Calculated maximum atomic spin moment and density of states near the Fermi level of point defects in crystals that contain boron

Below are the maximum atomic spin moment and density of states near the Fermi level of 13 point defects in crystals that contain boron. All values come from calculations with r2SCAN in the unnamed code. All calculations start from structures previously relaxed with PBEsol.

```
crystal    crystal structure                                     defect  max. spin moment of an atom (μB)  DOS within 0.4 eV of the Fermi level (states/eV per atom)
FeNiB                   Ima2         B-on-Ni antisite, cell of 24 atoms                             2.447                                                      0.489
FeCo2NiB2                 Cm               Fe vacancy, cell of 35 atoms                             2.550                                                      0.679
FeCoB                   Ima2                                    12.5% C                             2.433                                                      0.513
CoNiB                   Ima2           O interstitial, cell of 25 atoms                             1.105                                                      0.648
Co3NiB2                 Cmmm                                   16.7% Pt                             1.516                                                      0.672
MnIrB2P2                  P1                  S-doped, cell of 36 atoms                             2.751                                                      0.269
MnFe2NiB2               Fmm2                 Cu-doped, cell of 36 atoms                             2.636                                                      0.509
Fe2B                  I4/mcm                B vacancy, cell of 23 atoms                             2.449                                                      0.568
FeCoB2                Pmn2_1        Co-on-Fe antisite, cell of 32 atoms                             1.716                                                      0.460
FeNiB2                  Amm2  B vacancy (site 1 of 2), cell of 23 atoms                             1.282                                                      0.405
FeNi3B4                   Pm               Fe vacancy, cell of 31 atoms                             1.629                                                      0.322
CoB                     Pnma                 Mn-doped, cell of 32 atoms                             1.734                                                      0.357
Fe2CoNiB2               Fmm2           C interstitial, cell of 37 atoms                             2.309                                                      0.590
```

Across this set, the density of states near the Fermi level does not follow the maximum atomic spin moment in any clear way.